The following 14 crystals of space group Pm-3m are listed with their bulk moduli, as calculated with r2SCAN in the unnamed program. The mean atomic mass requires no calculation beyond the formula, so it is not a computed result.

\begin{tabular}{lrr}
\hline
crystal & mean atomic mass (u) & bulk modulus (GPa) \\
\hline
TiCo3 & 56.2 & 202 \\
Cu3Al & 54.4 & 151 \\
Co3Al & 50.9 & 154 \\
ScPd3 & 91.1 & 159 \\
BeNi & 33.9 & 197 \\
MoTc3 & 96.7 & 302 \\
As & 74.9 & 84 \\
ErPt3 & 188.1 & 193 \\
TmPt3 & 188.5 & 190 \\
WCo3 & 90.2 & 295 \\
MgAu & 110.6 & 92 \\
NiZn & 62.0 & 170 \\
Co3InN & 61.1 & 215 \\
GdPd3 & 119.1 & 136 \\
\hline
\end{tabular}

The highest bulk modulus in the table belongs to MoTc3 (302 GPa), the lowest to As (84 GPa). There is no obvious connection here between the bulk modulus and the mean atomic mass.